## Crystals that contain vanadium: formation energy and mean nearest-neighbour distance

This table contains calculated values of formation energy and mean nearest-neighbour distance for 12 crystals that contain vanadium. The calculations used r2SCAN and were carried out in GPAW. Mean atomic mass is listed for reference. It is determined by the formula and not by the calculations.

```
crystal     structure  formation energy (eV/atom)  mean nearest-neighbour distance (Å)  mean atomic mass (u)
VCu3Se4         I-43m                       −0.07                                 2.46                 69.68
Ta4V6SiPb       P-3m1                       −0.12                                 2.61                105.39
VCr5Si2         P-4m2                       −0.22                                 2.31                 45.89
TaNbV2Ni12       Fmm2                       −0.25                                 2.46                 67.50
V3Ge            Pm-3n                       −0.38                                 2.45                 56.36
HfVWC2            R3m                       −0.51                                 2.13                 87.46
Ti2V2Si3Ge         Pm                       −0.53                                 2.46                 44.31
TiVB2            C2/m                       −0.87                                 2.03                 30.11
V4GaS8          F-43m                       −1.16                                 2.30                 40.77
LuVS4        I4_1/amd                       −1.39                                 2.24                 59.03
TiVN2          P4/mmm                       −1.50                                 2.09                 31.71
V2O3             R-3c                       −2.60                                 1.98                 29.98
```

- The largest value of mean nearest-neighbour distance is found for Ta4V6SiPb, the smallest for V2O3. The two values are 2.61 Å and 1.98 Å.
- The data show a tendency for a larger mean nearest-neighbour distance to go with a higher formation energy.
- Ti2V2Si3Ge and VCr5Si2 deviate from this tendency. Ti2V2Si3Ge has the larger mean nearest-neighbour distance of the two (2.46 Å against 2.31 Å), yet its formation energy is lower than that of VCr5Si2 (−0.53 eV/atom against −0.22 eV/atom).